The table below lists the transverse speed of sound and band gap of 18 crystals that contain silver, calculated with PBEsol in CP2K 2026.2.

```
crystal             transverse speed of sound (km/s)  band gap (eV)
LiTa2AgO6 (R3)                                  2.92           2.12
AgPN2 (I-42d)                                   3.61           1.94
SrAg2S2 (I4_1/amd)                              1.78           1.93
Rb3AgCl4 (Pm-3m)                                1.69           1.78
K4Ag2BiAs (Amm2)                                1.47           1.01
RbAg3Cl4 (Pm-3m)                                1.48           0.91
CdCuAgSiS4 (I-4)                                2.30           0.75
AlCd2AgSe4 (I-42m)                              1.78           0.59
AlGaAg2Te4 (I-4)                                1.76           0.53
Lu2AgGe2 (P4/mbm)                               2.35           0.00
ZrAg (P4/mmm)                                   2.04           0.00
ScAg (CsCl type)                                2.29           0.00
AlAgTe2 (P3m1)                                  1.60           0.00
ZrCu2Ag (Heusler)                               2.16           0.00
ZrAg (P4/nmm)                                   2.51           0.00
YAg2 (P6/mmm)                                   1.69           0.00
Ag3Pb (Cu3Au type)                              1.34           0.00
AgPb3 (Cu3Au type)                              1.02           0.00
```

The transverse speed of sound did not follow the band gap in any clear way here. At the top of the range for transverse speed of sound was AgPN2 with 3.61 km/s. At the bottom was AgPb3 with 1.02 km/s. AgPN2 and SrAg2S2 had nearly the same band gap (1.94 eV and 1.93 eV) but clearly different transverse speeds of sound (3.61 km/s and 1.78 km/s). Band gaps calculated with PBEsol are usually smaller than measured ones.